This section records the distance to the site's neighbours and change in volume per atom calculated for 13 point defects in crystals that contain arsenic. All values came from PET-MAD-S 1.6 calculations carried out in UPET.

```json
[
  {"crystal": "SrCd2AsP", "crystal structure": "P4mm", "defect": "12.5% Ag", "mean distance to neighbours (Å)": 2.87, "change in volume (%)": -1.054},
  {"crystal": "BaPd2As2", "crystal structure": "P4/mmm", "defect": "25% Sb", "mean distance to neighbours (Å)": 2.78, "change in volume (%)": 3.963},
  {"crystal": "Ga3SbAsP", "crystal structure": "P3m1", "defect": "Te-doped, cell of 24 atoms", "mean distance to neighbours (Å)": 2.69, "change in volume (%)": 0.613},
  {"crystal": "TaAs2", "crystal structure": "C2/m", "defect": "8.33% P", "mean distance to neighbours (Å)": 2.67, "change in volume (%)": -1.092},
  {"crystal": "ScAl2InAs4", "crystal structure": "P3m1", "defect": "25% Hg", "mean distance to neighbours (Å)": 2.62, "change in volume (%)": 2.205},
  {"crystal": "Ga4Sb3As", "crystal structure": "I-42m", "defect": "Se-doped, cell of 32 atoms", "mean distance to neighbours (Å)": 2.62, "change in volume (%)": 0.978},
  {"crystal": "Al2InAs3", "crystal structure": "Imm2", "defect": "16.7% Se", "mean distance to neighbours (Å)": 2.61, "change in volume (%)": 1.669},
  {"crystal": "Ga2In2Sb3As", "crystal structure": "R3m", "defect": "Zn-doped, cell of 32 atoms", "mean distance to neighbours (Å)": 2.60, "change in volume (%)": -1.841},
  {"crystal": "Ga2In2AsP3", "crystal structure": "Pm", "defect": "25% Cd", "mean distance to neighbours (Å)": 2.53, "change in volume (%)": 2.704},
  {"crystal": "Ga4In2As3N3", "crystal structure": "Cm", "defect": "16.7% S", "mean distance to neighbours (Å)": 2.53, "change in volume (%)": -0.787},
  {"crystal": "Ga2AsP", "crystal structure": "R3m", "defect": "S-doped, cell of 32 atoms", "mean distance to neighbours (Å)": 2.49, "change in volume (%)": -0.181},
  {"crystal": "Al2AsP", "crystal structure": "P-4m2", "defect": "Ge-doped, cell of 32 atoms", "mean distance to neighbours (Å)": 2.39, "change in volume (%)": 0.446},
  {"crystal": "Ga6AsP2N3", "crystal structure": "P31m", "defect": "16.7% Zn", "mean distance to neighbours (Å)": 2.19, "change in volume (%)": -0.763}
]
```

Across these crystals, the distance to the site's neighbours varied without any evident pattern with respect to the change in volume per atom. Of the crystals in the table, BaPd2As2 with 25% Sb had the largest change in volume per atom, at 3.963 %, and Zn-doped Ga2In2Sb3As the smallest, at -1.841 %.